# Maximum gap near the Fermi level and defect formation energy of point defects in crystals that contain mercury

This table covers 8 point defects in crystals that contain mercury. The columns give maximum gap near the Fermi level and defect formation energy, calculated with PBE using CP2K.

| crystal | crystal structure | defect | max. gap near the Fermi level (eV) | defect formation energy (eV) |
|---|---|---|---|---|
| MgCd3HgTe5 | Imm2 | Te-on-Cd antisite (site 2 of 3), cell of 30 atoms | 0.468 | 2.385 |
| ZnCdHgTe3 | Imm2 | Cd vacancy, cell of 29 atoms | 0.323 | 2.361 |
| Zn5HgTeS5 | P3m1 | S vacancy (site 5 of 5), cell of 35 atoms | 0.231 | 1.530 |
| ZnHg2SeS2 | P3m1 | Se vacancy, cell of 23 atoms | 0.479 | 1.245 |
| CdHgSeS | R3m | Cd interstitial, cell of 29 atoms | 0.368 | 1.117 |
| CdHgAsI | R3m | I-on-Hg antisite, cell of 28 atoms | 0.203 | -0.223 |
| Cd2HgSeS2 | P3m1 | Cd-on-Hg antisite, cell of 24 atoms | 0.282 | -0.984 |
| MgHgS2 | R3m | Mg-on-Hg antisite, cell of 28 atoms | 0.922 | -2.461 |

The maximum gap near the Fermi level ranges from 0.203 eV for the I-on-Hg antisite in CdHgAsI to 0.922 eV for the Mg-on-Hg antisite in MgHgS2. Knowing the defect formation energy of a crystal here says little about its maximum gap near the Fermi level. The mean maximum gap near the Fermi level is 0.329 eV among the 5 crystals that contain cadmium. It is 0.544 eV among the others.

The defect energies refer to the pure elements as the source and sink of atoms. The defects carry no charge.